### Point defects in crystals that contain zinc: distance to the site's neighbours, change in volume per atom and maximum gap near the Fermi level

Calculated distance to the site's neighbours, change in volume per atom and maximum gap near the Fermi level for 8 point defects in crystals that contain zinc are given in the table. The calculations used HSE06 as implemented in the unnamed code.

```
crystal       crystal structure                      defect  mean distance to neighbours (Å)  change in volume (%)  max. gap near the Fermi level (eV)
HgZnTe2                   I-42d  Sb-doped, cell of 32 atoms                             2.69                −0.214                                 0.8
Mg2Zn2Hg3Te7                 Cm                    4.76% Sb                             2.72                −0.183                                 1.1
Cu2ZnSnS4                 I-42m  Ca-doped, cell of 32 atoms                             2.63                 1.493                                 1.2
ZnTe                     P6_422                    16.7% Hg                             2.99                 3.833                                 1.2
ZnO                 zinc blende                    12.5% Pb                             2.25                 8.242                                 1.7
ZnS                    wurtzite  Mo-doped, cell of 36 atoms                             2.38                 0.494                                 1.9
Zn2PN3                   Cmc2_1                      25% Hg                             2.28                 6.233                                 2.7
ZnGeN2                   Pna2_1   F-doped, cell of 32 atoms                             2.22                 0.984                                 3.1
```

The largest maximum gap near the Fermi level in the table belongs to F-doped ZnGeN2 (3.1 eV), and the smallest to Sb-doped HgZnTe2 (0.8 eV). The maximum gap near the Fermi level and the distance to the site's neighbours broadly move in opposite directions. Crystals with a larger maximum gap near the Fermi level mostly have a smaller distance to the site's neighbours.

An exception is ZnTe with 16.7% Hg: its maximum gap near the Fermi level (1.2 eV) is larger than that of Sb-doped HgZnTe2 (0.8 eV), yet its distance to the site's neighbours (2.99 Å) is larger than that of Sb-doped HgZnTe2 (2.69 Å). Of the crystals listed, 3 contain tellurium. Their mean maximum gap near the Fermi level is 1.0 eV, while the others have a mean of 2.1 eV.